Below are 9 elemental crystals. Their density and volume per atom come from r2SCAN+rVV10 calculations carried out in VASP.

| crystal | density (g/cm³) | volume per atom (Å³) |
|---|---|---|
| Sn (P6_3/mmc) | 5.65 | 34.87 |
| Sb (bcc) | 7.52 | 26.89 |
| Mg (Cmcm) | 1.79 | 22.51 |
| Hf (bcc) | 13.53 | 21.91 |
| Si (diamond) | 2.33 | 20.03 |
| Ge (Cmcm) | 6.55 | 18.41 |
| Al (bcc) | 2.79 | 16.09 |
| Ir (P-1) | 22.43 | 14.23 |
| Si (hcp) | 3.42 | 13.64 |

The density ranges from 1.79 g/cm³ for Mg to 22.43 g/cm³ for Ir. Sorting the crystals by density gives no clear pattern in their volume per atom. Two quantities fix the density: the mean atomic mass and the volume per atom. Their ratio, with mass in u and volume in Å³, becomes g/cm³ after multiplication by 1.6605.